### Calculated values of band gap on the k-point mesh, maximum atomic spin moment and formation energy for crystals of space group I4/mmm

The table lists 10 crystals of space group I4/mmm together with their band gap on the k-point mesh, maximum atomic spin moment and formation energy, calculated with PBE+U in VASP. Gaps under 0.1 eV are given as zero.

| crystal | gap on the k-point mesh (eV) | max. spin moment of an atom (μB) | formation energy (eV/atom) |
|---|---|---|---|
| EuMn4Al8 | 0.00 | 6.7 | -0.25 |
| EuNi2Ge3 | 0.00 | 6.7 | -0.42 |
| Ba5CrNi2O10 | 0.00 | 2.6 | -2.20 |
| K3VF6 | 2.50 | 1.9 | -3.15 |
| Ca2MgMn2O7 | 0.75 | 2.9 | -2.41 |
| Ba2SrV2O6 | 0.33 | 1.9 | -2.83 |
| Gd3Ag4Si6 | 0.00 | 6.9 | -0.29 |
| K2FeAgF6 | 2.18 | 4.4 | -2.58 |
| Sr2Ca2V3O10 | 0.37 | 1.0 | -2.93 |
| Cs2RbMnF6 | 1.72 | 3.8 | -2.99 |

The largest maximum atomic spin moment in the table belongs to Gd3Ag4Si6, with 6.9 μB, and the smallest to Sr2Ca2V3O10, with 1.0 μB. The formation energy and the maximum atomic spin moment tend to rise together across the table. A counterexample is provided by Ba5CrNi2O10 and K2FeAgF6. The formation energy is -2.20 eV/atom for Ba5CrNi2O10 and -2.58 eV/atom for K2FeAgF6, so that of Ba5CrNi2O10 is higher. The maximum atomic spin moment is 2.6 μB for Ba5CrNi2O10 and 4.4 μB for K2FeAgF6, so that of Ba5CrNi2O10 is smaller.